### Calculated values: mean nearest-neighbour distance, density, formation energy and band gap of crystals of space group Fm-3m that contain platinum

Calculations with r2SCAN, performed in VASP 6.6.1, provide the mean nearest-neighbour distance, density, formation energy and band gap of the 12 crystals of space group Fm-3m that contain platinum shown below.

| crystal | mean nearest-neighbour distance (Å) | density (g/cm³) | formation energy (eV/atom) | band gap (eV) |
|---|---|---|---|---|
| Na2PtH6 | 1.84 | 4.310 | −0.4365 | 3.93 |
| Cu3Pt | 2.54 | 12.706 | −0.1068 | 0.00 |
| Li2PtCl6 | 2.55 | 3.273 | −1.0913 | 1.88 |
| K2PtCl6 | 2.58 | 3.454 | −1.4432 | 2.02 |
| K2PtBr6 | 2.75 | 4.485 | −1.2790 | 1.31 |
| CoPt7 | 2.76 | 19.808 | −0.0866 | 0.00 |
| Cs2PtBr6 | 2.79 | 4.960 | −1.3594 | 1.58 |
| AuPt7 | 2.80 | 20.829 | 0.0275 | 0.00 |
| Pt7Sb | 2.82 | 19.367 | −0.1037 | 0.00 |
| Na2PtI6 | 2.96 | 4.823 | −0.8156 | 0.43 |
| K2PtI6 | 2.98 | 4.801 | −1.0333 | 0.53 |
| Cs2PtI6 | 3.01 | 5.244 | −1.1346 | 0.74 |

In the series K2PtCl6 2.02 eV, K2PtBr6 1.31 eV, K2PtI6 0.53 eV, where one element is replaced by the next one down in the same group, the band gap falls at each step. A higher density tends to go with a smaller band gap, although the relation is not strict. Against this tendency, the band gap of Na2PtH6 is larger than that of Li2PtCl6, 3.93 eV as opposed to 1.88 eV, even though Na2PtH6 has the higher density of the two (4.310 g/cm³ as opposed to 3.273 g/cm³).